VASP was used with PBE to calculate volume per atom and density. The calculations cover 10 crystals of space group P6mm. The table below gives the results.

| crystal | volume per atom (Å³) | density (g/cm³) |
|---|---|---|
| B6N | 9.00 | 2.1 |
| Be4Mo | 13.14 | 3.3 |
| BiO4 | 14.91 | 6.1 |
| Ge2BiO2 | 17.00 | 7.5 |
| BaHf3O2 | 17.83 | 10.9 |
| Ho2BN3 | 19.60 | 5.4 |
| ZnBe2Se3 | 22.08 | 4.0 |
| Be3TeSe2 | 27.21 | 3.2 |
| Rb3NbS3 | 28.12 | 3.8 |
| Zr2GeCl4 | 28.84 | 3.3 |

The volume per atom is largest for Zr2GeCl4 (28.84 Å³) and smallest for B6N (9.00 Å³). No clear tendency links the volume per atom to the density in these data. The density of a crystal follows from its mean atomic mass and its volume per atom. The mass in u is divided by the volume in Å³. The factor 1.6605 then gives g/cm³.